Here I have collected shear modulus, bulk modulus and minimum direct gap for 11 crystals that contain sulfur. All values were calculated with PBEsol, using VASP 6.6.1.

| crystal | shear modulus (GPa) | bulk modulus (GPa) | minimum direct gap (eV) |
|---|---|---|---|
| MgCdS2 (P-4m2) | 18 | 60 | 2.03 |
| Cd4Se3S (P3m1) | 15 | 54 | 0.57 |
| Li2S (P6_3/mmc) | 25 | 41 | 3.48 |
| SrWS4 (I4_1/a) | 11 | 38 | 1.14 |
| K2S (antifluorite) | 10 | 20 | 2.56 |
| Be2InCuS4 (I-42m) | 40 | 86 | 1.65 |
| Mg2Cd3TeS4 (I-4m2) | 16 | 55 | 0.96 |
| ZnBeS2 (P-4m2) | 47 | 88 | 3.06 |
| Mg2TeS (I-42d) | 14 | 46 | 2.39 |
| TaAu3S4 (P-43m) | 21 | 41 | 1.04 |
| BaPb2S3 (P-3m1) | 29 | 55 | 1.08 |

Crystals with a higher shear modulus tend to have a higher bulk modulus as well, though not in every case. Li2S and Mg2Cd3TeS4 go against this tendency. Li2S has the higher shear modulus (25 GPa against 16 GPa), yet its bulk modulus is lower (41 GPa against 55 GPa).